## Crystals with the zinc-blende structure: computed lattice parameter a and density

For 12 crystals with the zinc-blende structure, the lattice parameter a and density were calculated with PBE0 using VASP 6.6.1, and the results are collected in the following table. As for the mean atomic mass, it follows from the formula rather than from the calculations.

| crystal | a (Å) | density (g/cm³) | mean atomic mass (u) |
|---|---|---|---|
| BN | 3.60 | 3.54 | 12 |
| MgO | 4.56 | 2.83 | 20 |
| GaF | 5.67 | 3.24 | 44 |
| BeTe | 5.64 | 5.07 | 68 |
| GaGe | 5.72 | 5.04 | 71 |
| CdS | 5.89 | 4.70 | 72 |
| InAs | 6.10 | 5.55 | 95 |
| HfN | 4.87 | 11.04 | 96 |
| SnSe | 6.73 | 4.31 | 99 |
| HgS | 5.93 | 7.40 | 116 |
| HgSe | 6.19 | 7.82 | 140 |
| HgTe | 6.58 | 7.67 | 164 |

At one end of the range lies SnSe, with a lattice parameter a of 6.73 Å. At the other lies BN, with 3.60 Å. Where the lattice parameter a is larger, the mean atomic mass is mostly higher too. GaGe and HfN run against this tendency: the lattice parameter a of GaGe is larger (5.72 Å against 4.87 Å), yet its mean atomic mass is lower (71 u against 96 u). Averaged over the 3 crystals that contain mercury, the lattice parameter a is 6.23 Å. For the remaining crystals the mean is 5.42 Å. The lattice parameter a increases steadily through HgS 5.93 Å, HgSe 6.19 Å, HgTe 6.58 Å, where a single element descends its group.